Data brief on films that contain oxygen: electron affinity, minimum direct gap and ionisation energy

This brief covers 10 films that contain oxygen. The electron affinity, minimum direct gap and ionisation energy in the table come from my optB86b-vdW calculations in VASP. All calculations start from structures relaxed with PBE.

| crystal | crystal structure | film | electron affinity (eV) | minimum direct gap (eV) | ionisation energy (eV) |
|---|---|---|---|---|---|
| TiO2(100) | rutile | 4.6 Å | 4.99 | 3.2 | 8.1 |
| TiSiO4(010) | Pmn2_1 | 9.0 Å | 4.93 | 3.1 | 7.8 |
| Ta2O5(010) | Pmmn | 6.6 Å | 3.87 | 2.9 | 5.8 |
| NbAlO4(010) | Cmmm | 6.6 Å | 4.36 | 2.9 | 7.2 |
| GeO2(0001) | P3_221 | 7.7 Å | 5.88 | 2.6 | 8.4 |
| La2SO2(11-20) | P-3m1 | 8.1 Å | 2.02 | 2.5 | 4.4 |
| ZnBeO2(11-20) | P3m1 | 7.4 Å | 3.78 | 2.4 | 6.2 |
| Y2O3(0001) | R-3c | 10.1 Å | 1.72 | 2.1 | 3.7 |
| In2Ge2O7(110) | C2/m | 16.0 Å | 6.13 | 1.6 | 7.5 |
| HfGeO4(100) | Cmmm | 6.6 Å | 6.70 | 1.5 | 8.2 |

I find no clear link between the ionisation energy and the minimum direct gap for these crystals. The 3 crystals that contain germanium have a mean minimum direct gap of 1.9 eV. The others average 2.7 eV. I note that TiO2(100) and HfGeO4(100) are close in ionisation energy, 8.1 eV versus 8.2 eV, yet far apart in minimum direct gap, 3.2 eV versus 1.5 eV. The minimum direct gap is largest for TiO2(100) and smallest for HfGeO4(100), at 3.2 eV and 1.5 eV respectively.